This table contains 15 films that contain iron. Their surface energy and mean nearest-neighbour distance were not taken from experiment but calculated with EAM in LAMMPS 22 Jul 2025.

<table>
<tr><th>crystal</th><th>crystal structure</th><th>film</th><th>surface energy (J/m²)</th><th>mean nearest-neighbour distance (Å)</th></tr>
<tr><td>Fe3Pd(111)</td><td>Cu3Au type</td><td>4.3 Å</td><td>1.4</td><td>2.5624</td></tr>
<tr><td>Fe3CoNiPd(010)</td><td>Amm2</td><td>7.3 Å</td><td>1.7</td><td>2.5034</td></tr>
<tr><td>FeCoPd(110)</td><td>I4mm</td><td>5.8 Å</td><td>1.8</td><td>2.4973</td></tr>
<tr><td>AlFe3(110)</td><td>Fm-3m</td><td>4.1 Å</td><td>1.5</td><td>2.4941</td></tr>
<tr><td>Fe2NiPt(110)</td><td>Pmmm</td><td>6.4 Å</td><td>2.1</td><td>2.4935</td></tr>
<tr><td>FeCo3(111)</td><td>Cu3Au type</td><td>8.0 Å</td><td>1.8</td><td>2.4871</td></tr>
<tr><td>FeNi2Pt(110)</td><td>Pmmm</td><td>4.2 Å</td><td>2.2</td><td>2.4870</td></tr>
<tr><td>FeCo2Ni(100)</td><td>I-4m2</td><td>7.0 Å</td><td>1.9</td><td>2.4842</td></tr>
<tr><td>Fe2Co5(100)</td><td>C2/m</td><td>11.8 Å</td><td>2.2</td><td>2.4701</td></tr>
<tr><td>Fe5Ni2(100)</td><td>C2/m</td><td>8.2 Å</td><td>1.7</td><td>2.4667</td></tr>
<tr><td>FeNi6(100)</td><td>C2/m</td><td>4.1 Å</td><td>2.0</td><td>2.4516</td></tr>
<tr><td>Fe3Co(010)</td><td>Cmmm</td><td>7.9 Å</td><td>1.6</td><td>2.4481</td></tr>
<tr><td>AlFe2Co3(110)</td><td>P4/mmm</td><td>8.1 Å</td><td>1.7</td><td>2.4450</td></tr>
<tr><td>Fe3Co2Ni(100)</td><td>Cmmm</td><td>3.9 Å</td><td>1.7</td><td>2.4288</td></tr>
<tr><td>FeCo(010)</td><td>Imma</td><td>5.9 Å</td><td>1.8</td><td>2.4273</td></tr>
</table>

Of all entries, Fe3Pd(111) has the largest mean nearest-neighbour distance, at 2.5624 Å, and FeCo(010) the smallest, at 2.4273 Å. No clear relation between the surface energy and the mean nearest-neighbour distance is seen in this table.